This table covers 14 crystals of three elements and gives shear modulus and effective hole mass for each. The values come from PBE calculations run in VASP.

| crystal | structure | shear modulus (GPa) | hole mass (mₑ) |
|---|---|---|---|
| TaSbO5 | Cmcm | 75.36 | 2.6 |
| Zr3GeO8 | P2/m | 94.49 | 2.0 |
| MnGeO4 | Cmmm | 96.42 | 1.6 |
| Na2BrF | P4/mmm | 14.89 | 1.6 |
| Be3HgS4 | P3m1 | 43.51 | 0.7 |
| YIn4N5 | I4/m | 91.30 | 0.6 |
| Zn3CdS4 | P3m1 | 26.87 | 0.5 |
| Sc4InN5 | Immm | 131.66 | 0.5 |
| Tl3Br2Cl | P-6m2 | 5.43 | 0.4 |
| Al3AsP2 | Pmn2_1 | 44.63 | 0.4 |
| BPC2 | P222_1 | 260.27 | 0.3 |
| SiPbC2 | P6_3mc | 92.89 | 0.3 |
| YAlN2 | P4/mmm | 130.93 | 0.2 |
| Al4BiSb3 | P-4m2 | 27.27 | 0.1 |

At the top for shear modulus stands BPC2, with 260.27 GPa. At the bottom stands Tl3Br2Cl, with 5.43 GPa. Shear modulus and effective hole mass show no clear relation in this table.